The table lists the gap between filled and empty levels, distance to the site's neighbours, substitution energy and change in volume per atom of 17 selenium-doped crystals, calculated with r2SCAN in the unnamed plane-wave code.

```
crystal     crystal structure                                                             defect  gap between filled and empty levels (eV)  mean distance to neighbours (Å)  substitution energy (eV)  change in volume (%)
Cd2Si2As3P                 C2                                         Se-doped, cell of 32 atoms                                      0.00                             2.60                       0.8                 1.607
GaIn4SbP4                 R3m                                         Se-doped, cell of 30 atoms                                      0.00                             2.70                       0.3                 1.867
Al3GaIn2N6               P3m1                                         Se-doped, cell of 36 atoms                                      0.00                             2.48                       2.3                 5.158
AlIn5N6                  P3m1                                         Se-doped, cell of 36 atoms                                      0.00                             2.59                       0.8                 4.194
GaInP2                     Cm                                         Se-doped, cell of 36 atoms                                      0.00                             2.57                       0.7                 1.234
InTe                   I4/mcm  Se-doped, +1% biaxial strain in the (001) plane, cell of 32 atoms                                      0.18                             2.64                      -0.3                -0.436
PbS                 rock salt                                         Se-doped, cell of 32 atoms                                      0.67                             3.04                       0.1                 0.658
CdHgS2                 Pna2_1                                         Se-doped, cell of 32 atoms                                      0.68                             2.65                       0.1                 0.809
SrBi2O6                 P-31m                                         Se-doped, cell of 27 atoms                                      0.78                             2.63                       2.3                 4.521
SiB3                     Imma                                         Se-doped, cell of 64 atoms                                      1.20                             2.07                       0.4                 0.941
AlAgO2                   R-3m                                         Se-doped, cell of 52 atoms                                      1.70                             2.35                       5.3                 3.468
Ca2Ta2O7                Fd-3m                                         Se-doped, cell of 44 atoms                                      2.08                             2.42                       6.1                 3.500
MgTi2O5                  Cmcm                                         Se-doped, cell of 48 atoms                                      2.09                             2.46                       6.1                 3.034
ZnAg2SiS4                  Pc                                         Se-doped, cell of 32 atoms                                      2.17                             2.52                       0.4                 0.888
CaMoO4                 I4_1/a                                         Se-doped, cell of 24 atoms                                      2.22                             2.29                       4.6                 8.928
ZnWO4                    P2/c                                         Se-doped, cell of 24 atoms                                      2.66                             2.36                       4.2                26.897
Na3InP2O8                C2/m                                         Se-doped, cell of 42 atoms                                      3.65                             2.18                       4.2                 4.665
```

A larger distance to the site's neighbours mostly goes with a smaller gap between filled and empty levels in this table. Compare Se-doped CdHgS2 and Se-doped Al3GaIn2N6: distance to the site's neighbours 2.65 Å against 2.48 Å, gap between filled and empty levels 0.68 eV against 0.00 eV. Despite the larger distance to the site's neighbours, Se-doped CdHgS2 has the larger gap between filled and empty levels. The 7 crystals that contain oxygen have a mean gap between filled and empty levels of 2.17 eV, the others one of 0.49 eV. For Se-doped Al3GaIn2N6 and Se-doped MgTi2O5 the distance to the site's neighbours agrees closely (2.48 Å, 2.46 Å), while the gap between filled and empty levels differs clearly (0.00 eV, 2.09 eV). Conventions: neutral defects, energies relative to the pure elements for exchanged atoms.